The table gives calculated density of states near the Fermi level and work function for 9 single layers. The calculations were done in PySCF 2.15.1 at the LDA level. Before these calculations, the crystal structures had been relaxed with PBE.

| crystal | DOS within 0.2 eV of the Fermi level (states/eV per atom) | work function (eV) |
|---|---|---|
| NiTe | 0.93 | 4.574 |
| HfTeSe | 0.17 | 5.039 |
| MoSnTe4 | 0.57 | 5.092 |
| ZrTeSe | 0.22 | 5.164 |
| TaS2 | 0.46 | 5.187 |
| MoS2 | 0.47 | 5.333 |
| GeSnTe4 | 0.64 | 5.335 |
| ReSnSe2S2 | 0.23 | 5.396 |
| MoSnSe4 | 0.35 | 5.489 |

For these crystals, the density of states near the Fermi level does not follow the work function in any obvious way. The 4 crystals that contain selenium have a mean density of states near the Fermi level of 0.24 states/eV per atom, compared with 0.61 states/eV per atom for the others. NiTe comes out with the highest density of states near the Fermi level in the table, 0.93 states/eV per atom, while HfTeSe has the lowest, 0.17 states/eV per atom.